# Density of states near the Fermi level and outward shift of the neighbours of point defects in crystals that contain silver

The table lists the density of states near the Fermi level and outward shift of the neighbours of 15 point defects in crystals that contain silver, all calculated with PBEsol in VASP.

| crystal | crystal structure | defect | DOS within 0.4 eV of the Fermi level (states/eV per atom) | mean outward shift of neighbours (Å) |
|---|---|---|---|---|
| ZrAg | R-3m | Ag-on-Zr antisite, cell of 32 atoms | 0.860 | 0.000 |
| Ta2Cu3Ag | P3m1 | Ta-on-Ag antisite, cell of 24 atoms | 0.660 | -0.004 |
| LiAgIr2O6 | R3 | Ir vacancy (site 1 of 2), cell of 39 atoms | 0.604 | 0.062 |
| ScAlAg2 | Heusler | Ag vacancy, cell of 31 atoms | 0.432 | -0.094 |
| Mg14AgSb | P-6m2 | Sb-on-Mg antisite (next to 2 Ag and 10 Mg), cell of 32 atoms | 0.395 | 0.002 |
| LiYAgP2 | Pmmm | Y-on-Li antisite, cell of 30 atoms | 0.348 | 0.142 |
| Li3Mg3Ag2 | Amm2 | Mg vacancy (site 2 of 2), cell of 31 atoms | 0.345 | -0.095 |
| InAgSe2 | P4/nmm | Ag vacancy, cell of 31 atoms | 0.329 | 0.123 |
| MgAg2 | Cmcm | Ag-on-Mg antisite, cell of 36 atoms | 0.322 | -0.012 |
| AlAg | Pm | Al-on-Ag antisite (site 3 of 4), cell of 32 atoms | 0.321 | -0.011 |
| MgCdAg2 | Heusler | Ag vacancy, cell of 31 atoms | 0.294 | -0.094 |
| InAg3 | P-3m1 | Ag vacancy (next to 12 Ag), cell of 35 atoms | 0.283 | -0.029 |
| MgAg3 | I4/mmm | Mg-on-Ag antisite (site 1 of 2), cell of 32 atoms | 0.280 | 0.017 |
| NaAg2 | cubic Laves | Na vacancy, cell of 23 atoms | 0.275 | -0.022 |
| LiAg2Sn | Heusler | Li-on-Ag antisite, cell of 32 atoms | 0.223 | 0.012 |

- The Ag-on-Zr antisite in ZrAg has the highest density of states near the Fermi level in the table, 0.860 states/eV per atom, and the Li-on-Ag antisite in LiAg2Sn the lowest, 0.223 states/eV per atom.
- In this set, the outward shift of the neighbours does not follow the density of states near the Fermi level in any recognizable way.
- With almost equal density of states near the Fermi level (0.348 states/eV per atom for the Y-on-Li antisite in LiYAgP2, 0.345 states/eV per atom for the Mg vacancy in Li3Mg3Ag2), the two crystals still reach quite different values of outward shift of the neighbours, 0.142 Å and -0.095 Å.